# Calculated density, elastic constant C44, entropy at 298 K and Debye temperature: crystals that contain bismuth

Calculated density, elastic constant C44, entropy at 298 K and Debye temperature are given here for 19 crystals that contain bismuth. The method is PBEsol, and the program is VASP.

| crystal | structure | density (g/cm³) | C44 (GPa) | entropy at 298 K (J/(K·mol of atoms)) | elastic Debye temperature (K) |
|---|---|---|---|---|---|
| Bi4Te3 | R-3m | 8.572 | 35.06 | 52 | 167.2 |
| TlBiSe2 | R-3m | 8.240 | 32.55 | 51 | 180.0 |
| Cs2LiBiCl6 | Fm-3m | 3.998 | 11.83 | 46 | 183.5 |
| LaBi | rock salt | 8.207 | 16.13 | 47 | 187.8 |
| CaAuBi | half-Heusler | 9.216 | 31.15 | 45 | 195.3 |
| BaMg2Bi2 | P-3m1 | 6.024 | 25.66 | 43 | 198.2 |
| PtBiSe | P2_13 | 11.974 | 31.81 | 43 | 206.2 |
| RbBiS2 | R-3m | 5.311 | 26.84 | 41 | 230.1 |
| YPtBi | half-Heusler | 11.142 | 45.67 | 42 | 231.6 |
| In4BiP3 | I-42m | 5.630 | 34.20 | 37 | 234.9 |
| YPdBi | half-Heusler | 9.230 | 42.83 | 41 | 244.2 |
| Bi2TeO2 | I4/mmm | 9.646 | 33.19 | 36 | 244.6 |
| KBiS2 | R-3m | 4.872 | 26.84 | 38 | 248.8 |
| Ga2BiP | I-42d | 6.283 | 44.24 | 36 | 264.2 |
| MgNiBi | half-Heusler | 8.220 | 36.75 | 36 | 267.6 |
| YNiBi | half-Heusler | 9.078 | 46.71 | 37 | 292.1 |
| BiPO4 | I4_1/a | 7.199 | 37.55 | 19 | 319.1 |
| ScNiBi | half-Heusler | 8.855 | 56.41 | 34 | 319.2 |
| BiVO4 | I4_1/a | 7.117 | 47.02 | 23 | 377.7 |

- The Debye temperature is highest for BiVO4 (377.7 K). It is lowest for Bi4Te3 (167.2 K).
- A higher entropy at 298 K mostly goes with a lower Debye temperature. This is a tendency, not a strict rule.
- The tendency fails for YNiBi and Bi2TeO2. The entropy at 298 K is 37 J/(K·mol of atoms) for YNiBi and 36 J/(K·mol of atoms) for Bi2TeO2. The Debye temperature is 292.1 K for YNiBi and 244.6 K for Bi2TeO2, so that of YNiBi is higher.
- The series YNiBi 292.1 K, YPdBi 244.2 K, YPtBi 231.6 K differs in one element only, taken from one group. Each step down lowers the Debye temperature.